Computed density and volume per atom for crystals of space group R3m

In this section I turn to 10 crystals of space group R3m. Their density and volume per atom, as listed below, come from calculations with r2SCAN that I carried out in VASP. Note that only the mean atomic mass is not calculated here: it is determined by the formula.

```
crystal  mean atomic mass (u)  density (g/cm³)  volume per atom (Å³)
PbS                       120              7.4                  26.7
GaInP2                     62              4.5                  22.9
Ga2AsN                     57              5.7                  16.8
MoS2                       53              4.7                  19.0
Ga2PN                      46              4.9                  15.7
TiAl3                      32              3.5                  15.5
CaO                        28              2.6                  17.9
SiC                        20              3.2                  10.3
SiC3                       16              3.3                   8.1
BN                         12              2.2                   9.2
```

The density ranges from 2.2 g/cm³ for BN to 7.4 g/cm³ for PbS. There is a tendency, though not a strict one, for the mean atomic mass to increase with the density. I note an exception in Ga2PN and GaInP2. Although Ga2PN has a higher density (4.9 g/cm³) than GaInP2 (4.5 g/cm³), its mean atomic mass of 46 u is lower than the 62 u found for GaInP2. The lower density of GaInP2 compared with Ga2PN comes entirely from the space its atoms occupy. Its volume per atom is 22.9 Å³, whereas that of Ga2PN is 15.7 Å³, and this outweighs the heavier atoms of GaInP2. Likewise, SiC3 has a higher density than CaO, at 3.3 g/cm³ against 2.6 g/cm³, while its mean atomic mass of 16 u is nonetheless lower than the value of 28 u for CaO. One might expect CaO, with its heavier atoms, to be denser than SiC3. It is not, because each atom in CaO occupies 17.9 Å³, compared with 8.1 Å³ in SiC3, and this extra volume more than offsets the extra mass.